**Lattice parameter a and shear modulus for a set of crystals of space group P-43m**

For 12 crystals of space group P-43m, the lattice parameter a and shear modulus below were computed with CHGNet 0.3.0 using the chgnet package.

| crystal | a (Å) | shear modulus (GPa) |
|---|---|---|
| Si3GeC4 | 4.43 | 49.4 |
| SiGe3C4 | 4.54 | 35.6 |
| Al3InP4 | 5.60 | 13.8 |
| ZnCd3S4 | 5.82 | 10.9 |
| Ga4As3N | 5.48 | 10.2 |
| Ga4As3P | 5.68 | 8.8 |
| AlIn3P4 | 5.81 | 7.7 |
| Ga4Sb3As | 6.09 | 6.7 |
| ZnCd3Se4 | 6.09 | 5.1 |
| Ge7Sn | 5.88 | 4.0 |
| ZnCd3Te4 | 6.51 | 3.0 |
| Ga3InAs4 | 5.88 | 2.9 |

The shear modulus is highest for Si3GeC4, at 49.4 GPa, and lowest for Ga3InAs4, at 2.9 GPa. Broadly, shear modulus and lattice parameter a run opposite, so a higher shear modulus usually means a smaller lattice parameter a.

Compare ZnCd3S4 and Ga4As3P: the shear modulus is 10.9 GPa against 8.8 GPa, so higher for ZnCd3S4, but the lattice parameter a of ZnCd3S4, 5.82 Å, is larger than the 5.68 Å of Ga4As3P. The same holds for Ga4Sb3As relative to Ge7Sn: with 6.7 GPa against 4.0 GPa, Ga4Sb3As has the higher shear modulus, and its lattice parameter a is nevertheless larger, at 6.09 Å against 5.88 Å. The 3 crystals that contain germanium have a mean shear modulus of 29.7 GPa, the others one of 7.7 GPa.